Calculations with r2SCAN in the unnamed plane-wave code provide the formation energy and volume per atom of the 10 crystals of three elements shown in the table below. Unlike the other quantities, the mean atomic mass is not calculated but derived from the chemical formula.

| crystal | structure | formation energy (eV/atom) | volume per atom (Å³) | mean atomic mass (u) |
|---|---|---|---|---|
| Ba5Br8Cl2 | P4/n | -2.7280 | 35.536 | 93 |
| SrAlGe | P-6m2 | -0.5604 | 25.471 | 62 |
| Hg2PBr | R-3m | -0.0402 | 24.311 | 128 |
| Ga4P3N | Pm-3m | 0.2103 | 15.110 | 48 |
| Y3TiN4 | Cmmm | -1.8448 | 13.170 | 46 |
| VMoSi4 | Cmmm | -0.4245 | 12.997 | 43 |
| AgAsN2 | I-42d | 0.5036 | 12.800 | 53 |
| MgIn2O4 | spinel | -2.1329 | 12.779 | 45 |
| MgPb2H6 | I4/mmm | 0.2921 | 12.248 | 49 |
| Mg4NiO5 | C2/m | -2.6134 | 9.230 | 24 |

A larger volume per atom is, for the most part, accompanied by a higher mean atomic mass. One departure concerns VMoSi4 and MgPb2H6. With a volume per atom of 12.997 Å³, VMoSi4 exceeds MgPb2H6 (12.248 Å³), while its mean atomic mass, at 43 u, is lower than that of MgPb2H6, at 49 u.